Data brief on crystals that contain tellurium: Poisson's ratio, formation energy and mean nearest-neighbour distance

This brief covers 11 crystals that contain tellurium. The Poisson's ratio, formation energy and mean nearest-neighbour distance in the table come from my PET-MAD-S 1.6+D3(BJ) calculations in UPET 0.3.1. The mean atomic mass needs no calculation. It is fixed by the formula.

\begin{tabular}{lrrrr}
\hline
crystal & Poisson's ratio & mean atomic mass (u) & formation energy (eV/atom) & mean nearest-neighbour distance (Å) \\
\hline
Al4TeSe2S (R3m) & 0.2455 & 53 & -0.7351 & 2.4665 \\
Al4Te2SeS (P31m) & 0.2339 & 59 & -0.6320 & 2.4985 \\
Ga12Te9Se2S (P31m) & 0.2381 & 91 & -0.4846 & 2.5174 \\
In4TeSe2S (P3m1) & 0.2751 & 97 & -0.6177 & 2.6655 \\
Mg2HgTe2Se (Imm2) & 0.3570 & 97 & -0.8332 & 2.7007 \\
Cd4HgTe4Se (Imm2) & 0.3714 & 124 & -0.4934 & 2.7519 \\
Sb4Te3S3 (C2/m) & 0.2512 & 97 & -0.1915 & 2.7659 \\
AsPTe3 (C2/m) & 0.2737 & 98 & 0.0808 & 2.7700 \\
AsPTe3 (P2/m) & 0.2701 & 98 & 0.0801 & 2.7794 \\
In2Te5 (Cmc2\_1) & 0.2854 & 124 & -0.3223 & 2.8156 \\
Bi3Te2Se (P3m1) & 0.2947 & 160 & -0.2902 & 3.0406 \\
\hline
\end{tabular}

Where the mean atomic mass is higher, the Poisson's ratio is usually higher too. AsPTe3 (C2/m) and Mg2HgTe2Se do not fit the tendency. With 98 u against 97 u, AsPTe3 (C2/m) has the higher mean atomic mass, while its Poisson's ratio of 0.2737 is lower than the 0.3570 of Mg2HgTe2Se. The tendency also fails for AsPTe3 (P2/m) and In4TeSe2S. I get 98 u and 97 u for the mean atomic mass, so AsPTe3 (P2/m) has the higher mean atomic mass, but I get 0.2701 and 0.2751 for the Poisson's ratio, so its Poisson's ratio is lower. With mean atomic masses of 97 u and 98 u, Mg2HgTe2Se and AsPTe3 (P2/m) are almost alike. Their Poisson's ratios, 0.3570 and 0.2701, are not.